**Point defects in crystals that contain boron compared by distance to the site's neighbours, change in volume per atom and maximum gap near the Fermi level**

The table lists distance to the site's neighbours, change in volume per atom and maximum gap near the Fermi level for 13 point defects in crystals that contain boron. All values were calculated with GFN1-xTB in tblite 0.8.0.

```
crystal   crystal structure                      defect  mean distance to neighbours (Å)  change in volume (%)  max. gap near the Fermi level (eV)
GaB5As6                Pmm2  Zn-doped, cell of 24 atoms                             2.33                   4.8                               0.221
GaB4P2N3                R3m  Al-doped, cell of 40 atoms                             1.88                  -0.4                               0.786
GaB4P5                   Cm  Si-doped, cell of 30 atoms                             2.02                   0.4                               0.905
B2AsN                 P-4m2                       25% S                             1.92                  -0.3                               1.264
B5As2P3                Imm2                     16.7% S                             2.06                   1.3                               1.277
BAs             zinc blende                     3.7% Te                             2.21                   0.9                               1.307
B6AsP5                   Cm                      20% Si                             2.01                   2.6                               1.427
B3As2P                 Imm2   S-doped, cell of 30 atoms                             2.00                  -0.8                               1.656
B3AsP2                 Imm2   S-doped, cell of 30 atoms                             2.02                  -0.4                               1.901
BP                 wurtzite  Hg-doped, cell of 72 atoms                             2.33                   2.8                               2.066
B2PN                  P-4m2   C-doped, cell of 32 atoms                             1.63                  -4.2                               2.787
B6PN5                  P31m                       25% C                             1.62                  -3.0                               5.780
BN                 wurtzite  In-doped, cell of 72 atoms                             1.92                   4.0                               7.733
```

The largest change in volume per atom belongs to Zn-doped GaB5As6 (4.8 %), and the smallest change in volume per atom to C-doped B2PN (-4.2 %). Crystals with a larger distance to the site's neighbours tend to have a larger change in volume per atom. One exception is Si-doped GaB4P5. Its distance to the site's neighbours is larger than that of In-doped BN, 2.02 Å against 1.92 Å. Yet its change in volume per atom is smaller, 0.4 % against 4.0 %. The crystals that contain phosphorus, 9 of them, have a mean change in volume per atom of -0.2 %. For those that do not, it is 2.4 %.